Below are calculated values of minimum direct gaps for 8 crystals of two elements. The calculations used PBE0 in VASP. Structures were relaxed beforehand with LDA. The column of mean atomic mass comes from the formula, not from the calculations.

| crystal | mean atomic mass (u) | minimum direct gap (eV) |
|---|---|---|
| TiO2 (I4_1/amd) | 26.6 | 4.792 |
| TiO2 (rutile) | 26.6 | 4.186 |
| GeO2 (rutile) | 34.9 | 4.662 |
| SnO2 (I4_1/amd) | 50.2 | 4.723 |
| Si2Sn (P3m1) | 58.3 | 1.146 |
| InP (wurtzite) | 72.9 | 2.367 |
| GaSb (zinc blende) | 95.7 | 1.772 |
| CdTe (zinc blende) | 120.0 | 2.313 |

The minimum direct gap ranges from 1.146 eV for Si2Sn to 4.792 eV for TiO2 (I4_1/amd). Crystals with a higher mean atomic mass mostly have a smaller minimum direct gap. The tendency has exceptions. SnO2 and TiO2 (rutile) do not fit the tendency. The mean atomic mass is 50.2 u for SnO2 and 26.6 u for TiO2 (rutile). The minimum direct gap is 4.723 eV for SnO2 and 4.186 eV for TiO2 (rutile), so the minimum direct gap of SnO2 is larger. The 4 crystals that contain oxygen have a mean minimum direct gap of 4.591 eV. The others have a mean of 1.899 eV.